**Computed Poisson's ratio and longitudinal speed of sound for crystals that contain germanium**

The table below lists the Poisson's ratio and longitudinal speed of sound of 12 crystals that contain germanium, calculated with PET-OMat-S in UPET 0.3.1. Whereas the other quantities were calculated, the mean atomic mass is fixed by the chemical formula.

| crystal | structure | Poisson's ratio | longitudinal speed of sound (km/s) | mean atomic mass (u) |
|---|---|---|---|---|
| Cu2HgGeTe4 | I-42m | 0.322 | 3.314 | 113.84 |
| SiGe3Pb2 | P3m1 | 0.284 | 3.443 | 110.06 |
| Pd6SiGe2 | P-6 | 0.371 | 4.558 | 90.21 |
| GeSe | rock salt | 0.232 | 4.052 | 75.80 |
| Mg3HgGe2Se8 | C2 | 0.274 | 3.263 | 75.04 |
| ScNbGe2 | Amm2 | 0.351 | 4.928 | 70.78 |
| Hf3Ge3N8 | P-6 | 0.386 | 5.224 | 61.82 |
| Ti3TaSi4Ge4 | C2 | 0.214 | 6.295 | 60.62 |
| GeS | rock salt | 0.254 | 5.126 | 52.34 |
| SiGe | I2_12_12_1 | 0.207 | 6.098 | 50.36 |
| TiVSiGe | Cm | 0.311 | 6.204 | 49.88 |
| MgGeN2 | R3m | 0.265 | 7.204 | 31.24 |

Crystals with a higher longitudinal speed of sound tend to have a lower mean atomic mass, although the relation is not strict. The tendency does not hold for SiGe3Pb2 and Mg3HgGe2Se8. The longitudinal speed of sound is 3.443 km/s for SiGe3Pb2 and 3.263 km/s for Mg3HgGe2Se8, but the mean atomic mass of SiGe3Pb2, 110.06 u, is higher than the 75.04 u of Mg3HgGe2Se8. Although the longitudinal speed of sound of Cu2HgGeTe4 (3.314 km/s) is close to that of Mg3HgGe2Se8 (3.263 km/s), the two differ markedly in mean atomic mass, with 113.84 u and 75.04 u. Among these crystals, the longitudinal speed of sound is highest for MgGeN2 (7.204 km/s) and lowest for Mg3HgGe2Se8 (3.263 km/s). The present calculations say nothing about whether each crystal can be synthesised, and certain of them exist only on paper.